### Calculated minimum direct gap and formation energy for a set of crystals that contain magnesium

Tabulated are calculated minimum direct gap and formation energy (HSE06, VASP) for 19 crystals that contain magnesium. Unlike the other columns, the mean atomic mass is fixed by the formula alone.

```
crystal	structure	mean atomic mass (u)	minimum direct gap (eV)	formation energy (eV/atom)
MgCN2	P6_3/mmc	16.1	5.4	-0.6783
Mg3N2	P6_3/mmc	20.2	2.5	-0.7588
MgTiO3	R3c	24.0	5.4	-3.1218
MgS	NiAs type	28.2	4.7	-1.5407
MgS	P4_2/mnm	28.2	4.5	-1.5303
MgS	zinc blende	28.2	4.5	-1.5460
Mg5HgO6	P-6m2	34.8	1.1	-2.2519
SrMgO2	P4/mmm	36.0	3.5	-2.4246
MgZn2P2	P-3m1	43.4	2.1	-0.4549
Mg2CdSeS2	Cmc2_1	50.7	3.4	-1.2609
MgZn3Se2S2	R3m	55.3	2.7	-1.0461
BaMg2As2	P-3m1	67.2	2.2	-1.1122
Mg2Zn3TeSe4	R3m	68.8	1.5	-0.9725
MgZnTe2	I-42d	86.2	2.7	-0.8125
MgZnTe2	Pmc2_1	86.2	2.5	-0.8086
Ba2MgAs2	Cmc2_1	89.8	1.5	-1.2201
MgAg2SiTe4	I-4	97.3	1.8	-0.3930
MgAg2GeTe4	I-42m	102.9	0.8	-0.3687
MgBeHg2Te4	P3m1	118.1	1.0	-0.4385
```

Crystals with a larger minimum direct gap mostly have a lower mean atomic mass. The trend does not hold for MgZnTe2 (I-42d) and Mg5HgO6: with a larger minimum direct gap (2.7 eV against 1.1 eV), MgZnTe2 (I-42d) has a higher mean atomic mass (86.2 u against 34.8 u). A mean minimum direct gap of 1.7 eV holds for the 6 crystals that contain tellurium, compared with 3.3 eV for the others.